The table below lists the density, formation energy and lattice parameter a of 11 crystals of space group P3m1 that contain tellurium, calculated with LDA in CP2K.

```
crystal      density (g/cm³)  formation energy (eV/atom)  a (Å)
Bi5SbTe6                8.15                      −0.159   4.39
BiSbTe2                 7.58                      −0.137   4.35
BiSb5Te5Se              6.96                      −0.126   4.27
GaInGe2Te5              6.66                      −0.149   4.13
Sb6Te5Se                6.64                      −0.124   4.25
AlSb2PTe5               6.29                      −0.041   4.16
Cd5HgTe4Se2             6.27                      −0.354   4.46
In2TeSe                 5.82                      −0.389   4.14
Y5AsTe3Se3              5.78                      −1.107   4.10
Mg2ZnCdTe4              4.83                      −0.587   4.46
Mg6Te5Se                3.75                      −0.866   4.48
```

In terms of lattice parameter a, the extremes are Mg6Te5Se (4.48 Å) and Y5AsTe3Se3 (4.10 Å). There is no obvious connection between the lattice parameter a and the formation energy of these crystals.